Crystals of space group C2/c and their calculated band gaps

The table below lists the band gaps of 10 crystals of space group C2/c, calculated with HSE06@PBE in GPAW. The crystal structures used in these calculations had previously been relaxed with r2SCAN. The mean atomic mass requires no calculation. It is obtained from the formula of each crystal.

```
crystal    band gap (eV)  mean atomic mass (u)
K2Sn2Se5           1.585                 78.94
BaSe2              1.614                 98.42
K2Bi4S7            2.051                 87.58
Zn3Al2N4           2.460                 34.01
K2As4S7            2.522                 46.33
SrTe2C2N2          3.240                 56.41
Na3BSeS2           3.441                 31.84
CsGaS2             4.254                 66.69
MgSi2SnO6          4.323                 29.52
MgSiO3             6.591                 20.08
```

On the whole, the band gap is smaller where the mean atomic mass is higher. Compared with Zn3Al2N4, CsGaS2 has the higher mean atomic mass (66.69 u against 34.01 u) and nevertheless the larger band gap (4.254 eV against 2.460 eV), contrary to the tendency. Among the 3 crystals that contain potassium, the band gap averages 2.053 eV, whereas the remaining crystals average 3.703 eV.